For 8 films with (110) faces, we collect here the density of states near the Fermi level and net spin moment per atom as calculated with PBEsol using GPAW.

```
crystal	crystal structure	film	DOS within 0.2 eV of the Fermi level (states/eV per atom)	net moment per atom (μB)
ZrCrN2(110)	P4/mmm	4.4 Å	0.5	0.61
NbVO4(110)	I4_1md	7.0 Å	0.5	0.22
TiCrN2(110)	P4/mmm	4.2 Å	0.5	0.50
Nb2CrFe(110)	P4/mmm	8.6 Å	0.9	0.34
Mn2Fe5Co3(110)	–	10 Å, Mn at the surface	0.9	2.41
FeNi5(110)	Pmmm	8.0 Å	1.2	0.99
Fe2NiRu(110)	P4/mmm	4.2 Å	1.4	1.43
Co3Ni2Ru(110)	Pmmm	6.1 Å	1.4	1.02
```

The net spin moment per atom spans from 0.22 μB for NbVO4(110) up to 2.41 μB for Mn2Fe5Co3(110). Looking down the table, the crystals with a higher density of states near the Fermi level mostly show a larger net spin moment per atom as well. Nb2CrFe(110) does not fit this tendency: its density of states near the Fermi level is higher than that of ZrCrN2(110) (0.9 states/eV per atom against 0.5 states/eV per atom), yet its net spin moment per atom is smaller (0.34 μB against 0.61 μB). The tendency fails for Co3Ni2Ru(110) and Mn2Fe5Co3(110) too. Here Co3Ni2Ru(110) is the one with the higher density of states near the Fermi level, 1.4 states/eV per atom as opposed to 0.9 states/eV per atom, while its net spin moment per atom is smaller than that of Mn2Fe5Co3(110) (1.02 μB and 2.41 μB). Taken as a group, the 3 crystals that contain chromium show a mean net spin moment per atom of 0.48 μB. For the remaining crystals the mean is 1.21 μB.